Below you'll find maximum zone-centre phonon frequency without LO shift and mean nearest-neighbour distance for 10 crystals of two elements. These are calculated values. I used GPAW with r2SCAN. The mean atomic mass column comes straight from the formula, not from the calculations.

| crystal | structure | max. phonon at Γ, no LO shift (cm⁻¹) | mean nearest-neighbour distance (Å) | mean atomic mass (u) |
|---|---|---|---|---|
| ZrH | P4_2/mmc | 1318.28 | 2.04 | 46.1 |
| LaH2 | fluorite | 960.10 | 2.45 | 47.0 |
| BaAl4 | I4/mmm | 326.44 | 2.87 | 49.1 |
| ZrCo2 | cubic Laves | 316.74 | 2.56 | 69.7 |
| LiIn | Fd-3m | 281.19 | 2.95 | 60.9 |
| CaPt2 | cubic Laves | 216.77 | 2.87 | 143.4 |
| GaIr | CsCl type | 177.00 | 2.62 | 131.0 |
| ZnCd | Fd-3m | 119.44 | 2.88 | 88.9 |
| Ag2Pb | antifluorite | 119.40 | 2.88 | 141.0 |
| CsBr | rock salt | 73.71 | 3.66 | 106.4 |

ZrH has the highest maximum zone-centre phonon frequency without LO shift, at 1318.28 cm⁻¹. CsBr has the lowest, at 73.71 cm⁻¹. Maximum zone-centre phonon frequency without LO shift and mean atomic mass tend to go opposite ways. Where the maximum zone-centre phonon frequency without LO shift is higher, the mean atomic mass is usually lower. CaPt2 and CsBr go against this. CaPt2 has the higher maximum zone-centre phonon frequency without LO shift of the two (216.77 cm⁻¹ against 73.71 cm⁻¹), but its mean atomic mass is higher: 143.4 u against 106.4 u. A similar maximum zone-centre phonon frequency without LO shift doesn't mean a similar mean atomic mass. ZnCd has 119.44 cm⁻¹ and Ag2Pb has 119.40 cm⁻¹, yet their mean atomic masses are 88.9 u and 141.0 u.